**Effective electron mass and effective hole mass of crystals of four elements**

The workflow computed effective electron mass and effective hole mass for 9 crystals of four elements. It used RPBE as the method and GPAW 26.7.0 as the program. The results are collected in the following table. The structures used here come from a prior relaxation with r2SCAN.

| crystal | structure | electron mass (mₑ) | hole mass (mₑ) |
|---|---|---|---|
| AlIn3As2P2 | P1 | 0.06 | 0.2 |
| Al5In3As4P4 | P1 | 0.35 | 0.3 |
| Al3InAs2P2 | P1 | 0.35 | 0.3 |
| Mg2HgPbSe4 | P3m1 | 0.15 | 0.3 |
| NbCu3Se3S | R3m | 1.10 | 0.6 |
| Hf2SiGeO8 | I-4m2 | 0.60 | 2.7 |
| Sr2CdSi2O7 | P-42_1m | 0.47 | 2.7 |
| ZrHf2SiO8 | I-4m2 | 0.64 | 2.8 |
| Hf2TiSiO8 | I-4m2 | 1.70 | 5.5 |

Of all crystals in the table, Hf2TiSiO8 has the largest effective electron mass, with 1.70 mₑ. AlIn3As2P2 has the smallest, with 0.06 mₑ. Crystals with a larger effective hole mass mostly have a larger effective electron mass as well.

The tendency does not hold for every pair. For Hf2SiGeO8, the effective hole mass is larger than for NbCu3Se3S (2.7 mₑ and 0.6 mₑ), but the effective electron mass is smaller (0.60 mₑ and 1.10 mₑ). Consider the 3 crystals that contain hafnium. Their effective electron mass averages 0.98 mₑ. The remaining crystals average 0.41 mₑ.